Crystals of space group Cmmm: calculated density, Debye temperature and longitudinal speed of sound

Calculated values of density, Debye temperature and longitudinal speed of sound are reported here for 6 crystals of space group Cmmm. They were obtained with VASP at the PBE level. With PBE, volumes typically come out slightly larger than in experiment, and densities therefore slightly smaller.

```
crystal	density (g/cm³)	elastic Debye temperature (K)	longitudinal speed of sound (km/s)
Ir2RuWO8	9.91	451	6.2
YTaO4	6.83	473	6.4
Sc2AlInN4	5.34	736	8.3
Zn2SeO	5.16	286	4.6
MgZnO2	3.94	432	6.4
Na6BrCl5	2.30	282	4.3
```

Across the table, the density is highest for Ir2RuWO8 (9.91 g/cm³) and lowest for Na6BrCl5 (2.30 g/cm³). Crystals with a higher density generally also have a higher Debye temperature, although the trend is not without exceptions. The trend does not hold for Ir2RuWO8 and Sc2AlInN4. The density is higher for Ir2RuWO8 (9.91 g/cm³) than for Sc2AlInN4 (5.34 g/cm³), but the Debye temperature of Ir2RuWO8, 451 K, is lower than the 736 K of Sc2AlInN4.